**Volume per atom and formation energy of crystals that contain carbon**

The table holds volume per atom and formation energy for 13 crystals that contain carbon. The values come from PBEsol calculations run in VASP. Mean atomic mass comes from the formula alone, not from the calculations.

```
crystal,structure,volume per atom (Å³),mean atomic mass (u),formation energy (eV/atom)
HfTa2C3,Cmcm,11.322,96.1,-0.8081
MgScGaC2,P-4m2,14.367,32.6,0.5278
Si8Ge5C,R3m,19.556,42.8,0.1924
Ga4CO4,Cmc2_1,13.634,39.4,-1.4058
Ta2V2CN,P3m1,12.027,81.6,-0.7672
Ca4CBr4,I4/mmm,24.086,54.7,-1.3786
Nb2Si2CN,P4mm,11.402,44.7,-0.3754
Ge2SnPb3C2,R3m,22.761,113.7,0.8907
MnWC2,Amm2,8.968,65.7,0.5617
SnC7,Cm,10.314,25.3,0.7109
SiGeC2O8,P1,12.302,21.1,-1.6099
Fe3NiC,Pm-3m,10.140,47.6,0.0900
TaWCN,P-6,11.175,97.7,-0.5209
```

Of all entries, Ca4CBr4 has the largest volume per atom, at 24.086 Å³, and MnWC2 the smallest, at 8.968 Å³. In this table, volume per atom and formation energy show no clear relation.

These results say nothing about whether all the crystals can be made, and some are purely hypothetical.